We calculated the work function, density of states near the Fermi level and net spin moment per atom of 12 films with (110) faces with PBEsol, using VASP, and the results are collected in the table.

```
crystal             crystal structure                     film  work function (eV)  DOS within 0.2 eV of the Fermi level (states/eV per atom)  net moment per atom (μB)
HoSb(110)                   rock salt                    4.3 Å                4.49                                                       2.00                     1.924
CoNiPd2(110)                        –   8 Å, Co at the surface                4.99                                                       1.64                     0.861
Ti2ZnAg(110)                   P4/mmm                    6.0 Å                4.15                                                       1.33                     0.071
MnCo2Ni2CuPt2(110)                  –   8 Å, Cu at the surface                5.14                                                       1.13                     1.114
Fe2Co3Ni(110)                    Pmm2                    6.0 Å                5.08                                                       1.13                     1.841
Fe3Ni2(110)                         –   8 Å, Fe at the surface                4.48                                                       1.10                     1.895
Zr2Fe3Rh5(110)                      –  10 Å, Zr at the surface                3.95                                                       1.03                     1.145
MnFe2Ni3(110)                       –  10 Å, Mn at the surface                4.48                                                       0.82                     1.819
MnTe(110)                   rock salt                    9.9 Å                4.04                                                       0.77                     2.170
Fe2CoRh(110)                  Heusler                    4.1 Å                4.81                                                       0.75                     2.174
Al5Co4Pt(110)                  P4/mmm                    5.9 Å                4.89                                                       0.75                     0.166
CoCu2(110)                     I4/mmm                    3.5 Å                4.81                                                       0.74                     0.596
```

Of all the crystals listed, Fe2CoRh(110) has the largest net spin moment per atom (2.174 μB) and Ti2ZnAg(110) the smallest (0.071 μB). Between the work function and the net spin moment per atom there is no clear relation in this table. The 5 crystals that contain iron have a mean net spin moment per atom of 1.775 μB, the others one of 0.986 μB.